**Table of change in volume per atom, density of states near the Fermi level and distance to the site's neighbours, selenium-doped crystals**

We calculated change in volume per atom, density of states near the Fermi level and distance to the site's neighbours for 8 selenium-doped crystals. The runs used r2SCAN in the unnamed plane-wave code. Results are in the table.

```
crystal    crystal structure                      defect  change in volume (%)  DOS within 0.4 eV of the Fermi level (states/eV per atom)  mean distance to neighbours (Å)
SrZn2Sb2               P-3m1  Se-doped, cell of 30 atoms                  -0.6                                                       0.12                            2.766
BaZnSnSb2             Cmc2_1  Se-doped, cell of 30 atoms                  -0.7                                                       0.17                            3.182
NbO                    Pm-3m  Se-doped, cell of 24 atoms                   5.4                                                       0.38                            2.413
BaN2                    C2/c  Se-doped, cell of 24 atoms                   5.2                                                       0.52                            1.825
Ta2F                    Fmmm  Se-doped, cell of 36 atoms                   1.8                                                       0.63                            2.393
Cu2GeS3                 Imm2  Se-doped, cell of 30 atoms                   1.1                                                       0.12                            2.383
CaCuO2                P4/mmm  Se-doped, cell of 32 atoms                   6.5                                                       0.20                            2.179
La2CuO4               I4/mmm  Se-doped, cell of 35 atoms                   4.1                                                       0.28                            2.743
```

The distance to the site's neighbours of Se-doped BaZnSnSb2 is the largest in the set (3.182 Å). The distance to the site's neighbours of Se-doped BaN2 is the smallest (1.825 Å). Crystals with a larger distance to the site's neighbours mostly have a smaller change in volume per atom. The trend fails for Se-doped NbO and Se-doped Cu2GeS3. Of the two, Se-doped NbO has the larger distance to the site's neighbours, at 2.413 Å against 2.383 Å. Yet its change in volume per atom of 5.4 % is larger than the 1.1 % of Se-doped Cu2GeS3. Se-doped NbO (2.413 Å) and Se-doped Cu2GeS3 (2.383 Å) are close in distance to the site's neighbours. Their change in volume per atom values, 5.4 % and 1.1 %, are well apart.